## Results for crystals that contain chlorine: density and transverse speed of sound

Calculated values of density and transverse speed of sound for 9 crystals that contain chlorine are given below. All runs used LDA in GPAW.

| crystal | density (g/cm³) | transverse speed of sound (km/s) |
|---|---|---|
| PbClF (P4/nmm) | 7.66 | 1.76 |
| SrClF (P4/nmm) | 4.28 | 2.67 |
| CaTlCl3 (cubic perovskite) | 4.19 | 1.81 |
| CuCl (zinc blende) | 4.63 | 1.58 |
| Tl2TeCl6 (Fm-3m) | 5.44 | 1.42 |
| Ca3PCl3 (Pm-3m) | 2.52 | 3.54 |
| Ca3AsCl3 (Pm-3m) | 2.85 | 3.23 |
| CaClF (P4/nmm) | 3.30 | 3.30 |
| RbCaCl3 (cubic perovskite) | 2.71 | 2.38 |

A higher density tended to go with a lower transverse speed of sound in this table. One case ran the other way: CaClF, with the higher density (3.30 g/cm³ against 2.71 g/cm³ for RbCaCl3), had a transverse speed of sound of 3.30 km/s, higher than the 2.38 km/s of RbCaCl3. For the 5 crystals that contain calcium, the mean density came to 3.11 g/cm³. For the remaining crystals it came to 5.50 g/cm³. The highest density in the table was found for PbClF, at 7.66 g/cm³. The lowest density was that of Ca3PCl3, at 2.52 g/cm³.